The table lists the mean nearest-neighbour distance and minimum direct gap of 9 crystals that contain silicon, calculated with LDA in SIESTA.

| crystal | mean nearest-neighbour distance (Å) | minimum direct gap (eV) |
|---|---|---|
| SiGe7 (Amm2) | 2.424 | 0.2 |
| Si3Sn2 (Cm) | 2.458 | 0.3 |
| Si7Ge (I-42m) | 2.354 | 0.6 |
| ZnSiAsP (I2_12_12_1) | 2.307 | 1.1 |
| MgSiN2 (P3m1) | 1.776 | 1.8 |
| ZrSiGe2O8 (Cmm2) | 1.846 | 2.0 |
| Ti2SiGeO8 (I-4m2) | 1.728 | 2.9 |
| HfSiO4 (P321) | 1.739 | 4.9 |
| SiP2O7 (P6_3/m) | 1.551 | 6.3 |

- Compared pair by pair, the crystal whose minimum direct gap is larger usually has the smaller mean nearest-neighbour distance.
- Si3Sn2 and SiGe7 go against this tendency. Si3Sn2 has the larger minimum direct gap (0.3 eV against 0.2 eV), yet its mean nearest-neighbour distance is larger: 2.458 Å against 2.424 Å.
- Si3Sn2 has the largest mean nearest-neighbour distance in the table, 2.458 Å, and SiP2O7 has the smallest mean nearest-neighbour distance, 1.551 Å.